### Crystals that contain silicon: elastic constant C44, Debye temperature and formation energy

Below are the elastic constant C44, Debye temperature and formation energy for 10 crystals that contain silicon, calculated with PET-OMAD-S as implemented in UPET.

```
crystal               C44 (GPa)  elastic Debye temperature (K)  formation energy (eV/atom)
VMo4Si10 (I4/mmm)         162.5                          706.7                       −0.59
Ti3Ta3Si2B (P-62m)         98.5                          428.5                       −0.64
Nb2SiC (P4/mmm)            52.7                          505.4                       −0.08
CaSi2 (CdI2 type)          41.6                          390.3                       −0.41
SiGe (P-6m2)               40.0                          408.8                        0.01
Si3Sn5 (P-43m)             30.8                          239.8                        0.13
Zn2SiSnBi4 (I-4)           22.9                          161.3                        0.18
SiSb2 (Pa-3)               22.3                          204.1                        0.20
Ca2Si (antifluorite)       19.0                          361.4                       −0.47
SiPb3 (P-4m2)              15.0                          121.0                        0.38
```

Of all the entries, VMo4Si10 shows the highest Debye temperature (706.7 K) and SiPb3 the lowest (121.0 K). Crystals with a higher elastic constant C44 tend to have a higher Debye temperature as well, though the trend is not strict. The trend breaks for Zn2SiSnBi4 relative to Ca2Si, where a higher elastic constant C44 (22.9 GPa rather than 19.0 GPa) comes with a Debye temperature that is lower, namely 161.3 K rather than 361.4 K.